For 9 crystals of space group P-62m, we calculated the lattice parameter c, mean nearest-neighbour distance and density with MS2, using VASP 6.6.1, and the results are collected in the table below.

```
crystal  c (Å)  mean nearest-neighbour distance (Å)  density (g/cm³)
TiO       2.87                               2.0145             5.15
VO        2.89                               1.9685             5.62
ZrO       3.19                               2.1813             6.95
NbMoSi    3.33                               2.5606             7.82
HfMoSi    3.42                               2.6129            10.34
TaMoSi    3.29                               2.5502            11.18
HfO       3.15                               2.1478            13.27
PdPtGe    3.59                               2.5057            13.78
PdIrGe    3.75                               2.4837            13.87
```

In general, the mean nearest-neighbour distance is larger where the lattice parameter c is larger, although the trend is not strict. The trend does not hold for PdIrGe and NbMoSi. Although the lattice parameter c of PdIrGe, 3.75 Å, is larger than that of NbMoSi, 3.33 Å, its mean nearest-neighbour distance is smaller, at 2.4837 Å against 2.5606 Å. Going down the group in the series TiO 2.0145 Å, ZrO 2.1813 Å, HfO 2.1478 Å, the mean nearest-neighbour distance rises at some steps and falls at others.